### A table of crystals of space group R-3m that contain selenium with minimum optical phonon frequency, volume per atom and maximum zone-centre phonon frequency without LO shift

The minimum optical phonon frequency, volume per atom and maximum zone-centre phonon frequency without LO shift below are computed values. We got them with PBE+D3(BJ) in VASP, for 13 crystals of space group R-3m that contain selenium.

| crystal | min. optical phonon at Γ (cm⁻¹) | volume per atom (Å³) | max. phonon at Γ, no LO shift (cm⁻¹) |
|---|---|---|---|
| Bi2Te2Se | 41.41 | 31.70 | 149.52 |
| Sb4Te5Se | 23.20 | 30.55 | 176.90 |
| Sb2Te2Se | 49.44 | 29.68 | 179.94 |
| Sb2TeSe2 | 58.15 | 27.86 | 192.50 |
| In2Se3 | -55.50 | 24.95 | 194.86 |
| Sb2Se3 | 55.06 | 26.23 | 207.26 |
| As2Te2Se | 56.18 | 25.49 | 218.86 |
| Y2Se3 | 56.31 | 27.50 | 222.06 |
| Ga2Se3 | -93.51 | 21.17 | 237.30 |
| As2Se3 | 67.60 | 22.38 | 251.07 |
| TaSe2 | 153.55 | 21.48 | 268.80 |
| NbSe2 | 147.21 | 21.30 | 312.34 |
| MgAl2Se2S2 | 41.27 | 22.07 | 575.76 |

- For the maximum zone-centre phonon frequency without LO shift, the two ends are MgAl2Se2S2 at 575.76 cm⁻¹ and Bi2Te2Se at 149.52 cm⁻¹.
- Now compare the volume per atom with the maximum zone-centre phonon frequency without LO shift. A larger volume per atom mostly comes with a lower maximum zone-centre phonon frequency without LO shift.
- But look at Y2Se3 and In2Se3. Y2Se3 has the larger volume per atom, 27.50 Å³ against 24.95 Å³. Yet its maximum zone-centre phonon frequency without LO shift is higher: 222.06 cm⁻¹ against 194.86 cm⁻¹.
- One more case is MgAl2Se2S2 against Ga2Se3. The volume per atom goes 22.07 Å³ for MgAl2Se2S2 and 21.17 Å³ for Ga2Se3. The maximum zone-centre phonon frequency without LO shift goes 575.76 cm⁻¹ for MgAl2Se2S2 and 237.30 cm⁻¹ for Ga2Se3. So MgAl2Se2S2 has the larger volume per atom, but its maximum zone-centre phonon frequency without LO shift is higher.
- Follow one element down its group: As2Te2Se 218.86 cm⁻¹, Sb2Te2Se 179.94 cm⁻¹, Bi2Te2Se 149.52 cm⁻¹. The maximum zone-centre phonon frequency without LO shift decreases at every step.

A quick word on the phonon table. We write imaginary frequencies as negative numbers. If you see one, the structure is not stable as it stands.